We ran r2SCAN calculations in VASP 6.6.1 for 15 crystals of space group P-42_1m, and the table gives their band gap, formation energy and volume per atom.

```
crystal,band gap (eV),formation energy (eV/atom),volume per atom (Å³)
HfSiO4,3.7,-3.2441,9.992
Sr2MgSn2O7,2.9,-2.3813,16.644
SnSiO4,2.9,-2.2906,9.845
HfTiO4,2.7,-3.6083,11.413
GeSnO4,1.8,-1.8423,10.701
WSe3,0.6,-0.0757,39.198
Ta2CuO6,0.6,-2.5616,11.466
Li2GePbS4,0.0,-0.6781,22.330
NbWO4,0.0,-2.4350,11.541
MgBi2O6,0.0,-1.3153,13.106
Ag3Se2,0.0,-0.0741,23.036
NaGe5,0.0,0.0416,20.643
NaSn5,0.0,-0.0728,29.938
Cu3Se2,0.0,-0.1988,17.353
HfTaO4,0.0,-3.2869,12.130
```

In most pairs, the crystal with the higher formation energy also has the larger volume per atom. The tendency does not hold for SnSiO4 and HfTaO4. The formation energy of SnSiO4 is higher, at -2.2906 eV/atom against -3.2869 eV/atom, but its volume per atom is smaller: 9.845 Å³ against 12.130 Å³. The largest volume per atom in the table belongs to WSe3, at 39.198 Å³. At the other end is SnSiO4, with 9.845 Å³. Of the crystals in the table, 9 contain oxygen. Their mean volume per atom is 11.871 Å³, and that of the others is 25.416 Å³.